### Table of density of states near the Fermi level, defect formation energy and maximum shift of a host atom for point defects in crystals that contain calcium

Here are 9 point defects in crystals that contain calcium. The columns show density of states near the Fermi level, defect formation energy and maximum shift of a host atom. These are calculated values. The method is PBEsol, and the program is GPAW.

```
crystal      crystal structure                                       defect  DOS within 0.4 eV of the Fermi level (states/eV per atom)  defect formation energy (eV)  max. shift of a host atom (Å)
CaSi2                CdI2 type                 Si vacancy, cell of 26 atoms                                                        0.3                          0.45                           0.49
CaBe2Ge2                P4/nmm   Be vacancy (4-fold site), cell of 29 atoms                                                        0.2                          0.90                           0.08
CaMnCoP2                 I-4m2                 Mn vacancy, cell of 24 atoms                                                        0.6                          1.09                           0.10
Ca3Zr3Sn2C2              P-4m2   Zr vacancy (site 1 of 2), cell of 29 atoms                                                        0.3                          1.63                           0.39
Ca2Ge2Sn                P4/mbm          Sn-on-Ca antisite, cell of 30 atoms                                                        0.4                          2.07                           0.05
Ca2Pd3Ge                  R-3m          Ca-on-Ge antisite, cell of 24 atoms                                                        0.4                          2.55                           0.12
CaGaGe                P6_3/mmc  Ca vacancy (next to 6 Ge), cell of 35 atoms                                                        0.2                          2.61                           0.09
CaIr2              cubic Laves                 Ca vacancy, cell of 23 atoms                                                        0.9                          3.94                           0.10
CaCd3O4                 P4/mmm   Cd vacancy (site 2 of 2), cell of 31 atoms                                                        0.4                          4.15                           0.18
```

Among these crystals, the Si vacancy in CaSi2 has the largest maximum shift of a host atom. The Sn-on-Ca antisite in Ca2Ge2Sn has the smallest one. In this set, the defect formation energy does not follow the maximum shift of a host atom in any clear way. Split the table into two groups. The 4 crystals that contain germanium have a mean maximum shift of a host atom of 0.08 Å. The rest average 0.25 Å.